### Films that contain tantalum and their mean nearest-neighbour distance and surface energy

For 13 films that contain tantalum we ran MACE-MPA-0+D3(BJ) calculations in MACE 0.3.16. The table shows the resulting mean nearest-neighbour distance and surface energy.

```
crystal           crystal structure    film  mean nearest-neighbour distance (Å)  surface energy (J/m²)
TaNbP2(010)                      Pc   9.4 Å                                 2.45                    2.8
TaAs(110)                    I4_1md   6.1 Å                                 2.54                    2.4
TaAs2(001)                     C2/m  13.5 Å                                 2.59                    2.3
Ta2As3P(010)                     Cm   5.0 Å                                 2.50                    2.1
TaAsP(100)                     C2/m  16.1 Å                                 2.53                    2.0
TaAlN2O(010)                     Cc  12.2 Å                                 1.81                    1.6
Ba2YTaO6(110)                 Fm-3m   9.0 Å                                 2.16                    1.6
LiTaO3(11-20)                   R3c   7.8 Å                                 1.91                    1.6
TaInO4(001)                    P2/c  10.4 Å                                 1.96                    1.5
Li2TaNbO6(11-20)                R-3   7.8 Å                                 1.91                    1.5
TaAlO4(010)                    Pbcn  11.4 Å                                 1.84                    1.4
LaMg2TaO6(11-20)                R-3   5.6 Å                                 1.95                    1.1
Ta2O5(010)                     Cmmm  19.5 Å                                 1.94                    0.9
```

Among these crystals, TaAs2(001) has the largest mean nearest-neighbour distance (2.59 Å) and TaAlN2O(010) the smallest (1.81 Å). On the whole, a larger mean nearest-neighbour distance goes with a higher surface energy in this table. Expect some exceptions. An example that breaks the pattern: LaMg2TaO6(11-20) (mean nearest-neighbour distance 1.95 Å, surface energy 1.1 J/m²) and TaAlN2O(010) (mean nearest-neighbour distance 1.81 Å, surface energy 1.6 J/m²). Although the mean nearest-neighbour distance of LaMg2TaO6(11-20) is larger, its surface energy is lower.